**A table of mercury-doped crystals with their density of states near the Fermi level and distance to the site's neighbours**

We calculated the density of states near the Fermi level and distance to the site's neighbours for 7 mercury-doped crystals with PBE in GPAW. The results are given in the table.

```
crystal   crystal structure                      defect  DOS within 0.4 eV of the Fermi level (states/eV per atom)  mean distance to neighbours (Å)
Ta2Ga3                 P4/m  Hg-doped, cell of 30 atoms                                                       0.44                             2.93
TaNbAl6              P4/mmm  Hg-doped, cell of 32 atoms                                                       0.20                             2.89
Ga                     Cmce  Hg-doped, cell of 32 atoms                                                       0.25                             2.82
Cu3Au            Cu3Au type  Hg-doped, cell of 32 atoms                                                       0.31                             2.72
AlInBAs3               P3m1  Hg-doped, cell of 24 atoms                                                       0.11                             2.61
InBP2                   R3m  Hg-doped, cell of 28 atoms                                                       0.15                             2.49
InH2F                P4/mmm  Hg-doped, cell of 32 atoms                                                       0.06                             1.81
```

Of all entries, Hg-doped Ta2Ga3 had the highest density of states near the Fermi level (0.44 states/eV per atom) and Hg-doped InH2F the lowest density of states near the Fermi level (0.06 states/eV per atom). On the whole, the distance to the site's neighbours was larger where the density of states near the Fermi level was higher. Comparing Hg-doped Cu3Au with Hg-doped TaNbAl6 gave a counterexample. The density of states near the Fermi level of Hg-doped Cu3Au, 0.31 states/eV per atom, was higher than that of Hg-doped TaNbAl6, 0.20 states/eV per atom, whereas its distance to the site's neighbours, 2.72 Å, was smaller than the 2.89 Å found for Hg-doped TaNbAl6.